### Calculated surface energy and work function for films with (010) faces that contain phosphorus

Here is a table of 9 films with (010) faces that contain phosphorus with their surface energy and work function, all calculated with PBEsol in Quantum ESPRESSO 7.5.

```
crystal,crystal structure,film,surface energy (J/m²),work function (eV)
TaNbAsP(010),Imm2,5.1 Å,2.83,4.49
Y2Sc2AlPN4(010),Imm2,6.8 Å,1.17,3.10
Al5SbAs2P2(010),Imm2,6.0 Å,0.86,5.01
Ga3SbAsP(010),Imm2,6.1 Å,0.69,4.79
Co2W2BP(010),Pmn2_1,5.8 Å,3.03,5.01
In3SbP2(010),Imm2,6.4 Å,0.68,4.62
Ga2InSb2P(010),Imm2,6.4 Å,0.62,4.57
Al6SbAsP4(010),Cm,6.0 Å,1.01,5.00
Ta3As2P(010),Imm2,10.2 Å,2.84,4.76
```

The surface energy does not say much about the work function here. The two do not follow any clear pattern.